The table below lists the maximum gap near the Fermi level and defect formation energy of 18 point defects in crystals that contain titanium, as calculated with PBE in CP2K.

| crystal | crystal structure | defect | max. gap near the Fermi level (eV) | defect formation energy (eV) |
|---|---|---|---|---|
| TiTaGaO6 | P4_2nm | Ga-on-Ti antisite, cell of 36 atoms | 1.87 | 5.5 |
| TiO2 | Pnma | Li interstitial, cell of 25 atoms | 2.91 | -1.0 |
| BaSrTi2O6 | I4mm | O vacancy (6-fold site), cell of 39 atoms | 2.02 | 5.1 |
| Mg2TiGeO6 | R3 | O vacancy (site 1 of 2), cell of 39 atoms | 2.18 | 4.2 |
| TiSiO4 | Cmmm | Ti-on-Si antisite, −2% biaxial strain in the (001) plane, cell of 24 atoms | 1.41 | -1.1 |
| HfTiO4 | P-42_1m | O interstitial, cell of 25 atoms | 2.52 | 1.4 |
| ZrTiO4 | Pnc2 | Zr-on-Ti antisite, cell of 24 atoms | 3.23 | -1.0 |
| ZrTiPb2O6 | P4mm | Ti-on-Pb antisite, cell of 30 atoms | 2.03 | -1.2 |
| HfTiS4 | Pc | Hf-on-Ti antisite, cell of 24 atoms | 0.65 | -1.1 |
| NaTiSi2O6 | C2/c | Ti vacancy, cell of 39 atoms | 2.26 | 3.3 |
| HfTi3O8 | Pm | O vacancy (site 6 of 8), cell of 23 atoms | 2.56 | 6.2 |
| TiPtGe | half-Heusler | Ge-on-Pt antisite, cell of 24 atoms | 0.36 | 4.8 |
| HfTiPb2O6 | P4mm | O vacancy (next to 1 Hf and 1 Ti), cell of 29 atoms | 1.19 | 4.8 |
| SrTiO3 | cubic perovskite | O vacancy, cell of 39 atoms | 1.99 | 5.2 |
| PbTiO3 | P4mm | Ti interstitial, cell of 31 atoms | 1.50 | 0.8 |
| ZrHf2TiO8 | Pm | Hf interstitial, cell of 25 atoms | 2.84 | 2.4 |
| TiSiC2 | P3m1 | O interstitial, cell of 37 atoms | 1.00 | -1.2 |
| ZrTi2GeO8 | Pm | O vacancy (site 7 of 8), cell of 23 atoms | 2.43 | 5.8 |

The largest maximum gap near the Fermi level in the table belongs to the Zr-on-Ti antisite in ZrTiO4 (3.23 eV), the smallest to the Ge-on-Pt antisite in TiPtGe (0.36 eV). For this set of crystals, knowing the maximum gap near the Fermi level gives little indication of the defect formation energy. Averaged over the 15 crystals that contain oxygen, the maximum gap near the Fermi level is 2.20 eV. For the others it is 0.67 eV. The defects are neutral, and their energies refer to atoms exchanged with the pure elements.